### Table of calculated band gaps for crystals that contain oxygen

We calculated the band gaps of 10 crystals that contain oxygen using LDA as implemented in SIESTA 5.4.2, and the results are collected in the following table. The geometries were taken from earlier relaxations performed with rev-vdW-DF2. The mean atomic mass given in the table follows from the composition alone and does not depend on the calculations.

```
crystal    structure  band gap (eV)  mean atomic mass (u)
ZnCuO2          P4mm           0.00                 40.23
AgPb4ClO4       P4/n           2.07                103.61
TaAlPb2O6     P4/mmm           1.34                 71.83
ZnSn7O8           Cm           0.38                 64.02
MoO3            Cmcm           0.00                 35.99
SnO             Cmce           1.22                 67.35
SrSn3O4           Cm           0.80                 63.47
ZrSO            P3m1           1.48                 46.43
CoIrSb2O6       P4mm           0.00                 59.07
Cu3PbO4           Cm           0.00                 57.73
```

Across the table, the mean atomic mass generally follows the band gap: where the band gap is larger, the mean atomic mass is usually higher too. For ZrSO and ZnSn7O8 the tendency does not hold. With 1.48 eV, the band gap of ZrSO is larger than the 0.38 eV of ZnSn7O8, yet its mean atomic mass, 46.43 u, is lower than 64.02 u.